Single layers compared by ionisation energy, minimum direct gap and electron affinity

Below, ionisation energy, minimum direct gap and electron affinity for 7 single layers. All of it was calculated in VASP at the HSE06 level. Structure relaxation was done first, with PBEsol, and the values here build on those structures.

```json
[
  {"crystal": "TiCdCl6", "ionisation energy (eV)": 8.72, "minimum direct gap (eV)": 3.39, "electron affinity (eV)": 5.4},
  {"crystal": "Bi2BrClO2", "ionisation energy (eV)": 7.92, "minimum direct gap (eV)": 3.66, "electron affinity (eV)": 4.3},
  {"crystal": "BiSbCl6", "ionisation energy (eV)": 7.74, "minimum direct gap (eV)": 3.76, "electron affinity (eV)": 4.0},
  {"crystal": "Ga2Te2Se", "ionisation energy (eV)": 5.05, "minimum direct gap (eV)": 1.45, "electron affinity (eV)": 3.8},
  {"crystal": "MgI2", "ionisation energy (eV)": 7.04, "minimum direct gap (eV)": 5.13, "electron affinity (eV)": 2.4},
  {"crystal": "SnPbO2", "ionisation energy (eV)": 5.20, "minimum direct gap (eV)": 3.42, "electron affinity (eV)": 1.9},
  {"crystal": "ZnH2O2", "ionisation energy (eV)": 5.12, "minimum direct gap (eV)": 3.79, "electron affinity (eV)": 1.3}
]
```

The largest electron affinity belongs to TiCdCl6, at 5.4 eV, and the smallest electron affinity to ZnH2O2, at 1.3 eV. On the whole, the crystals with a larger electron affinity are also the ones with a higher ionisation energy. Compare Ga2Te2Se and SnPbO2. The electron affinity of Ga2Te2Se is larger (3.8 eV against 1.9 eV), but its ionisation energy is lower (5.05 eV against 5.20 eV). For the 3 crystals that contain chlorine, the mean electron affinity comes to 4.6 eV. The others average 2.4 eV.